Calculated volume per atom, Young's modulus and transverse speed of sound of crystals of space group Amm2

We calculated the volume per atom, Young's modulus and transverse speed of sound of 16 crystals of space group Amm2 with SevenNet-0, using SevenNet 0.13.0. The results are given in the table. Mean atomic masses are taken from the formulas, not from the calculations.

```
crystal       volume per atom (Å³)  Young's modulus (GPa)  transverse speed of sound (km/s)  mean atomic mass (u)
FeCoB2                         7.9                  250.5                               3.6                  34.1
Ta2VN3                        10.4                  343.3                               3.3                  75.8
Nb3Mo2CN4                     10.9                  335.8                               3.9                  53.9
Hf3NbO8                       11.2                  123.5                               2.2                  63.0
Mg3CdH6F2                     11.4                   59.2                               2.9                  19.1
Mg3CdCu4O8                    11.7                  100.3                               2.7                  35.5
MgGeSnO5                      12.3                  159.5                               3.5                  37.0
Co5Pd3                        12.9                  118.9                               2.1                  76.7
NbW4MoSi8Ge4                  14.5                  156.0                               2.5                  80.0
Ti2Pb2SO5                     15.9                   76.1                               2.1                  62.2
TaW3Mo2                       16.4                   95.1                               1.5                 154.1
La2BC3                        17.5                   75.7                               2.3                  54.1
KZr2AlO6                      19.0                   62.8                               2.8                  34.5
Ca2NbBiO6                     22.1                   26.0                               1.6                  47.8
Cd4TeSeS2                     29.5                   34.5                               1.6                  90.0
Zr3TiSe8                      30.5                   22.4                               1.4                  79.4
```

Where the volume per atom is larger, the transverse speed of sound is usually lower. An exception is KZr2AlO6. Its volume per atom is larger than that of Co5Pd3 (19.0 Å³ against 12.9 Å³), but its transverse speed of sound is higher: 2.8 km/s against 2.1 km/s. Of all entries, Nb3Mo2CN4 has the highest transverse speed of sound (3.9 km/s). Zr3TiSe8 has the lowest (1.4 km/s).